For 8 crystals of space group P4/mmm that contain antimony, the density and volume per atom were calculated with PBE in CP2K, and the results are collected in the following table. The mean atomic mass given in the table is not a result of the calculations but follows directly from the formula.

| crystal | density (g/cm³) | volume per atom (Å³) | mean atomic mass (u) |
|---|---|---|---|
| Al2SbP | 4.19 | 20.475 | 52 |
| Sc2SbP | 4.51 | 22.337 | 61 |
| YCd4SbS4 | 5.12 | 25.587 | 79 |
| Ga2SbP | 5.70 | 21.267 | 73 |
| Sn2SbI | 5.86 | 34.452 | 122 |
| In2SbP | 6.18 | 25.673 | 96 |
| Cd2SbI | 6.42 | 30.620 | 118 |
| SrHfBi2Sb4 | 8.45 | 28.761 | 146 |

The volume per atom ranges from 20.475 Å³ for Al2SbP to 34.452 Å³ for Sn2SbI. A tendency is seen for the mean atomic mass to increase with the volume per atom: crystals with a larger volume per atom mostly show a higher mean atomic mass. An exception is provided by Sc2SbP and Ga2SbP. The volume per atom is larger for Sc2SbP, at 22.337 Å³ compared with 21.267 Å³, yet the mean atomic mass of Sc2SbP is lower, at 61 u compared with 73 u. Of the crystals listed, 4 contain phosphorus. Their mean volume per atom is 22.438 Å³, against 29.855 Å³ for the others.